## Density of states near the Fermi level and work function across a set of single layers

The table lists the density of states near the Fermi level and work function of 9 single layers, all calculated with LDA in GPAW 26.7.0.

| crystal | DOS within 0.2 eV of the Fermi level (states/eV per atom) | work function (eV) |
|---|---|---|
| NbVO4 | 0.61 | 7.6 |
| NbO2 | 0.71 | 7.3 |
| TiSnS4 | 0.16 | 6.4 |
| HfPtSe10 | 0.37 | 5.6 |
| Bi3P4 | 0.65 | 5.5 |
| VSnSe4 | 0.38 | 5.5 |
| VSe2 | 0.82 | 5.2 |
| Bi3O4 | 0.17 | 4.9 |
| GaSb | 0.40 | 4.5 |

For these crystals, knowing the work function says little about the density of states near the Fermi level. Nearly equal in work function, at 5.6 eV and 5.5 eV, HfPtSe10 and Bi3P4 still differ clearly in density of states near the Fermi level, at 0.37 states/eV per atom and 0.65 states/eV per atom. At 0.82 states/eV per atom, the density of states near the Fermi level of VSe2 is the highest in the set. That of TiSnS4, 0.16 states/eV per atom, is the lowest.